Listed here are 7 crystals of 5 elements together with their band gap and effective hole mass, each value having been calculated at the TASK level in GPAW 26.7.0. Before the calculations, the structures were relaxed with HSE06.

```
crystal       structure  band gap (eV)  hole mass (mₑ)
ZrSiGeSnO8        I-4m2          4.688            2.60
MgMnCu4Si2S8         Pm          2.210            1.02
MgCu2GeSe2S2         C2          1.358            0.59
Cu2GePbSe2S2         C2          1.288            0.79
HfCd2Cu4SnS8       Amm2          1.171            0.68
CdCuAgSiTe4         I-4          1.126            0.29
CdCu2GeSe2S2         C2          0.922            0.42
```

- As a rule, those crystals whose band gap is larger also have an effective hole mass that is larger.
- An exception is MgCu2GeSe2S2 compared with Cu2GePbSe2S2. Its band gap is larger: 1.358 eV versus 1.288 eV. Its effective hole mass is smaller: 0.59 mₑ versus 0.79 mₑ.
- A mean band gap of 2.675 eV is found for the 3 entries that contain silicon, against 1.185 eV for the rest of the table.
- The band gap is largest for ZrSiGeSnO8, with 4.688 eV, and smallest for CdCu2GeSe2S2, with 0.922 eV.